Calculated lattice parameter a and density of crystals of space group I-43d

We report calculated lattice parameter a and density for 11 crystals of space group I-43d. Calculations used r2SCAN in the unnamed plane-wave code.

```
crystal,a (Å),density (g/cm³)
Si3N4,6.4427,3.48
Ge3N4,6.8058,5.77
Sn3N4,7.4679,6.57
Zr3N4,7.6286,4.93
Zr3Ni3Sb4,9.0929,8.28
Pa3Sb4,9.1447,10.25
La3Pd3As4,9.6394,7.68
La3Pt3As4,9.6695,9.56
La3Au3As4,9.8331,9.13
La3Pt3Sb4,10.0526,9.74
La3Pt3Bi4,10.2285,11.41
```

Crystals with a higher density tend to have a larger lattice parameter a. For Pa3Sb4 and La3Au3As4 the trend does not hold: Pa3Sb4 has the higher density (10.25 g/cm³, 9.13 g/cm³ for La3Au3As4), and its lattice parameter a of 9.1447 Å is smaller than the 9.8331 Å of La3Au3As4. The homologous series La3Pt3As4 9.56 g/cm³, La3Pt3Sb4 9.74 g/cm³, La3Pt3Bi4 11.41 g/cm³ shows a monotonic increase of density.